## Computed refractive index at 589 nm, Poisson's ratio and longitudinal speed of sound across crystals that contain selenium

For 7 crystals that contain selenium, I calculated refractive index at 589 nm, Poisson's ratio and longitudinal speed of sound with r2SCAN in VASP 6.6.1, and the table collects them.

| crystal | structure | refractive index at 589 nm | Poisson's ratio | longitudinal speed of sound (km/s) |
|---|---|---|---|---|
| Ga2TeSeS | Cc | 2.886 | 0.214 | 3.553 |
| MgSe | rock salt | 2.567 | 0.216 | 5.555 |
| PbSe | rock salt | 5.490 | 0.260 | 3.363 |
| GaCuSe2 | I-42d | 3.536 | 0.300 | 4.529 |
| InCuSe2 | P-4m2 | 2.857 | 0.336 | 4.035 |
| MgSe | zinc blende | 2.206 | 0.341 | 4.770 |
| InAgSe2 | I-42d | 3.055 | 0.378 | 3.508 |

- There is a tendency for refractive index at 589 nm and longitudinal speed of sound to move in opposite directions: where the refractive index at 589 nm is higher, the longitudinal speed of sound is usually lower.
- Against the tendency, GaCuSe2 and Ga2TeSeS stand the other way round in longitudinal speed of sound: GaCuSe2 has the higher refractive index at 589 nm (3.536 vs. 2.886), but a longitudinal speed of sound of 4.529 km/s, which is higher than 3.553 km/s.
- For MgSe (zinc blende) the refractive index at 589 nm is 2.206, the lowest in the set, whereas PbSe reaches 5.490, the highest.